The following table gathers 10 films with (100) faces, together with their electron affinity, ionisation energy and band gap as calculated at the TPSS level in VASP 6.6.1. Before these calculations, all structures were relaxed with a different method, r2SCAN.

```
crystal        crystal structure    film  electron affinity (eV)  ionisation energy (eV)  band gap (eV)
Al4GaSb5(100)               Imm2   8.7 Å                     4.0                    4.84           0.81
Cd2TeSe(100)              Pmn2_1   8.9 Å                     4.0                    5.53           1.57
Mg2SeS(100)                 Pmmn   5.6 Å                     3.9                    4.65           0.71
AlGa2Sb3(100)               Imm2   4.3 Å                     3.7                    4.94           1.21
GaAlN2(100)               Pca2_1  13.6 Å                     3.3                    5.58           2.27
CuBiSeO(100)              P4/nmm   3.9 Å                     3.3                    3.77           0.47
ThSO(100)                 P4/nmm   3.9 Å                     3.1                    6.56           3.47
Sc5InN6(100)                C2/m  14.3 Å                     3.0                    3.32           0.28
Pb2SeS(100)               P4/nmm   4.3 Å                     3.0                    4.76           1.75
SrZrO3(100)                 Pnma   8.7 Å                     2.1                    5.79           3.70
```

As a rule, though not without exceptions, the crystals whose ionisation energy is higher are also those whose band gap is larger. You can see an exception in AlGa2Sb3(100) and Pb2SeS(100): AlGa2Sb3(100) has the higher ionisation energy of the two, 4.94 eV compared with 4.76 eV, and still its band gap (1.21 eV) is smaller than that of Pb2SeS(100) (1.75 eV). The ionisation energy is highest for ThSO(100), at 6.56 eV, and lowest for Sc5InN6(100), at 3.32 eV.